**Summary: density and mean nearest-neighbour distance of crystals that contain iodine**

Using UPET with PET-OMat-S+D3(BJ), I calculated the density and mean nearest-neighbour distance of 17 crystals that contain iodine, and these are the values. The mean atomic mass is not a calculated result but follows from the formula.

| crystal | structure | density (g/cm³) | mean nearest-neighbour distance (Å) | mean atomic mass (u) |
|---|---|---|---|---|
| Ca2IN | R-3m | 4.143 | 2.6728 | 55 |
| YSbI6 | R3 | 4.911 | 3.0196 | 122 |
| SnI4 | P-43m | 4.620 | 2.7037 | 125 |
| BiI | C2/m | 7.088 | 3.0874 | 168 |
| Mg2PbI6 | R3m | 5.240 | 3.0247 | 113 |
| HgI2 | P4_2/nmc | 6.275 | 2.8399 | 151 |
| HgI2 | Cmc2_1 | 6.459 | 2.6795 | 151 |
| LiICl2 | R-3m | 2.723 | 2.3180 | 51 |
| CdHgI4 | P-4m2 | 5.638 | 2.8281 | 137 |
| SI2O6 | C2/c | 4.249 | 1.7135 | 42 |
| CsRbSiI5Br | Imm2 | 4.542 | 2.9098 | 107 |
| CaI2 | Pnnm | 4.084 | 3.0997 | 98 |
| SbAsS2I2 | Pmc2_1 | 5.125 | 2.6090 | 86 |
| SrPbAsI | Pmm2 | 4.528 | 2.9392 | 124 |
| BaIF | P4/nmm | 5.418 | 3.0050 | 94 |
| TeI2 | rutile | 4.419 | 2.9901 | 127 |
| MgI2 | P6_3mc | 4.593 | 2.9105 | 93 |

The highest density I found is that of BiI (7.088 g/cm³). The lowest density is that of LiICl2 (2.723 g/cm³). Crystals with a higher density mostly have a higher mean atomic mass as well. One exception is BaIF: its density is higher than that of TeI2 (5.418 g/cm³ against 4.419 g/cm³), yet its mean atomic mass is lower (94 u against 127 u). The lower density of TeI2 comes from the room its atoms occupy. Its volume per atom is 47.776 Å³, compared with 28.935 Å³ for BaIF, and this outweighs its heavier atoms. Averaged over the 3 crystals that contain mercury, the density is 6.124 g/cm³, against 4.692 g/cm³ for the rest.